**Crystals that contain aluminium: minimum optical phonon frequency and density**

The minimum optical phonon frequency and density of 9 crystals that contain aluminium were calculated with MACE-MPA-0 in MACE, and the results are collected in the following table.

```
crystal,min. optical phonon at Γ (cm⁻¹),density (g/cm³)
Hf6AlSiC4 (P-6m2),46,10.881
TiAlNiRh (P4mm),131,7.262
TiAlCo (I4mm),143,5.334
Al7Pd3 (Im-3m),70,5.018
NbAlPb2O6 (Amm2),38,8.052
AlGaIn2Sb4 (P-4m2),43,5.143
La2ScAlO6 (I4/m),-121,6.059
AlCd (Fd-3m),100,5.623
Al2NiPtRu (I4mm),111,9.909
```

No clear relation between minimum optical phonon frequency and density is apparent in this table. Hf6AlSiC4 and Al7Pd3 mark the two ends of the density range, at 10.881 g/cm³ and 5.018 g/cm³ respectively.

The table reports imaginary phonon frequencies with a negative sign. Their presence indicates that the structure as given is not a stable one.